## Films with (010) faces: mean nearest-neighbour distance and surface energy

The mean nearest-neighbour distance and surface energy of 16 films with (010) faces are given in the table below. None of these values is measured: each was calculated with PET-OMAD-S in UPET.

| crystal | crystal structure | film | mean nearest-neighbour distance (Å) | surface energy (J/m²) |
|---|---|---|---|---|
| YScInN3(010) | Imm2 | 4.7 Å | 2.237 | 0.9 |
| CdAs(010) | Pbca | 11.7 Å | 2.547 | 0.5 |
| HfTa2Nb2C5(010) | Imm2 | 4.5 Å | 2.122 | 1.8 |
| BaSnS2(010) | P2_1/c | 11.9 Å | 2.687 | 0.2 |
| ZrTi2N3(010) | Immm | 4.4 Å | 2.072 | 1.4 |
| Al5As3P2(010) | Cm | 4.0 Å | 2.340 | 0.7 |
| Ga4SbAs2P(010) | Cm | 6.2 Å | 2.417 | 0.6 |
| YSc2In2N5(010) | Immm | 9.3 Å | 2.250 | 1.0 |
| HfSiO4(010) | Cmmm | 6.5 Å | 1.823 | 1.1 |
| AlCu3(010) | P2_1/m | 8.1 Å | 2.447 | 1.7 |
| TaNbO5(010) | P2_1/m | 3.8 Å | 1.855 | 0.6 |
| Pt2TeS(010) | P2_1/m | 7.5 Å | 2.366 | 1.0 |
| Ga4CdBi4S(010) | R3m | 8.9 Å | 2.621 | 0.3 |
| Al2Ga3Sb4As(010) | Cm | 4.3 Å | 2.537 | 0.5 |
| GaInS3(010) | Cc | 6.7 Å | 2.332 | 0.4 |
| AuPdSn8(010) | C222 | 11.6 Å | 2.766 | 0.4 |

Broadly speaking, the surface energy falls as the mean nearest-neighbour distance rises, though there are some exceptions. AlCu3(010) goes against this. Its mean nearest-neighbour distance is larger than that of TaNbO5(010) (2.447 Å against 1.855 Å), yet its surface energy is higher (1.7 J/m² against 0.6 J/m²).